Calculations with r2SCAN in VASP 6.6.1 gave the electron affinity, minimum direct gap and ionisation energy of 16 films with (100) faces that contain germanium. The table shows the results. A separate relaxation with PBEsol gave the crystal structures used here.

```json
[
  {"crystal": "GeO2(100)", "crystal structure": "P4_32_12", "film": "10.0 Å", "electron affinity (eV)": 5.0, "minimum direct gap (eV)": 3.740, "ionisation energy (eV)": 8.75},
  {"crystal": "Si3GeSn2(100)", "crystal structure": "Imm2", "film": "8.2 Å, H-capped", "electron affinity (eV)": 3.5, "minimum direct gap (eV)": 1.112, "ionisation energy (eV)": 4.64},
  {"crystal": "MgGeN2(100)", "crystal structure": "Pna2_1", "film": "13.7 Å", "electron affinity (eV)": 3.2, "minimum direct gap (eV)": 1.873, "ionisation energy (eV)": 5.04},
  {"crystal": "Sc2GeTe3Se(100)", "crystal structure": "Imm2", "film": "8.6 Å", "electron affinity (eV)": 4.1, "minimum direct gap (eV)": 0.620, "ionisation energy (eV)": 4.65},
  {"crystal": "Ag2GeS3(100)", "crystal structure": "Cmc2_1", "film": "5.8 Å", "electron affinity (eV)": 4.0, "minimum direct gap (eV)": 1.882, "ionisation energy (eV)": 5.85},
  {"crystal": "MgGeO3(100)", "crystal structure": "C2/m", "film": "12.4 Å", "electron affinity (eV)": 4.7, "minimum direct gap (eV)": 3.674, "ionisation energy (eV)": 8.30},
  {"crystal": "SiGeO4(100)", "crystal structure": "P-42_1m", "film": "8.6 Å", "electron affinity (eV)": 5.2, "minimum direct gap (eV)": 3.675, "ionisation energy (eV)": 8.89},
  {"crystal": "TiGeO4(100)", "crystal structure": "Pmn2_1", "film": "8.7 Å", "electron affinity (eV)": 4.1, "minimum direct gap (eV)": 2.665, "ionisation energy (eV)": 6.80},
  {"crystal": "Si3GeC2(100)", "crystal structure": "Imm2", "film": "6.4 Å", "electron affinity (eV)": 4.8, "minimum direct gap (eV)": 0.748, "ionisation energy (eV)": 5.32},
  {"crystal": "ZrGeO4(100)", "crystal structure": "I-4m2", "film": "7.6 Å", "electron affinity (eV)": 3.6, "minimum direct gap (eV)": 3.628, "ionisation energy (eV)": 6.95},
  {"crystal": "Zn2GeSn2O8(100)", "crystal structure": "C2/m", "film": "15.6 Å", "electron affinity (eV)": 5.3, "minimum direct gap (eV)": 2.243, "ionisation energy (eV)": 7.56},
  {"crystal": "Sc2GeTe4(100)", "crystal structure": "I-4m2", "film": "14.6 Å", "electron affinity (eV)": 4.2, "minimum direct gap (eV)": 0.857, "ionisation energy (eV)": 4.84},
  {"crystal": "K3AuGe4(100)", "crystal structure": "Pmmn", "film": "13.1 Å", "electron affinity (eV)": 2.4, "minimum direct gap (eV)": 0.692, "ionisation energy (eV)": 3.06},
  {"crystal": "CdCu2GeSe4(100)", "crystal structure": "I-42m", "film": "5.7 Å", "electron affinity (eV)": 4.4, "minimum direct gap (eV)": 1.009, "ionisation energy (eV)": 5.42},
  {"crystal": "GeSnO4(100)", "crystal structure": "P-42_1m", "film": "4.6 Å", "electron affinity (eV)": 5.8, "minimum direct gap (eV)": 3.206, "ionisation energy (eV)": 8.84},
  {"crystal": "SiGe(100)", "crystal structure": "I-4m2", "film": "3.9 Å, H-capped", "electron affinity (eV)": 2.9, "minimum direct gap (eV)": 2.252, "ionisation energy (eV)": 5.13}
]
```

- Crystals with a larger minimum direct gap mostly have a higher ionisation energy as well.
- Si3GeSn2(100) and Si3GeC2(100) go against this trend. Si3GeSn2(100) has the larger minimum direct gap of the two, 1.112 eV against 0.748 eV. Yet its ionisation energy is lower: 4.64 eV against 5.32 eV.
- With 2.243 eV and 2.252 eV, Zn2GeSn2O8(100) and SiGe(100) hardly differ in minimum direct gap. In ionisation energy they clearly do, with 7.56 eV and 5.13 eV.
- We can split the table in two. The 7 crystals that contain oxygen average 3.262 eV in minimum direct gap. The others average 1.227 eV.